# Values of mean nearest-neighbour distance and formation energy calculated for crystals that contain strontium

For 10 crystals that contain strontium, the mean nearest-neighbour distance and formation energy were calculated with PBEsol. The calculations were performed with VASP, and the results are collected in the table.

```
crystal	mean nearest-neighbour distance (Å)	formation energy (eV/atom)
SrLa (Cmmm)	3.72	0.1885
SrScFe4Ge4 (C2/m)	2.45	-0.3503
K5BaSrSb3 (I-4m2)	3.55	-0.5893
Sr2HgBi2 (Ibam)	3.10	-0.6968
Sr2TiSnS6 (P-3m1)	2.63	-1.2567
SrFeCuO3 (P2/m)	1.93	-1.5935
SrMn4O8 (R-3m)	1.96	-2.0122
SrTi3Pb2O9 (Amm2)	2.01	-2.7022
Sr3Ti2SnO9 (P4/mmm)	2.12	-2.9491
Sr2HfTiO6 (P4/mcc)	2.10	-3.3778
```

In general, a higher formation energy is accompanied by a larger mean nearest-neighbour distance. One deviation from the trend is found when SrFeCuO3 is compared with Sr3Ti2SnO9: with a higher formation energy (−1.5935 eV/atom against −2.9491 eV/atom), SrFeCuO3 nevertheless has a mean nearest-neighbour distance that is smaller (1.93 Å against 2.12 Å). The tendency is also not followed by SrScFe4Ge4 and Sr2HgBi2. A higher formation energy is computed for SrScFe4Ge4 (−0.3503 eV/atom) than for Sr2HgBi2 (−0.6968 eV/atom), whereas the mean nearest-neighbour distance of SrScFe4Ge4, 2.45 Å, is smaller than that of Sr2HgBi2, 3.10 Å. With 0.1885 eV/atom, SrLa has the highest formation energy of all crystals in the table, whereas the formation energy of Sr2HfTiO6 is lowest, at −3.3778 eV/atom.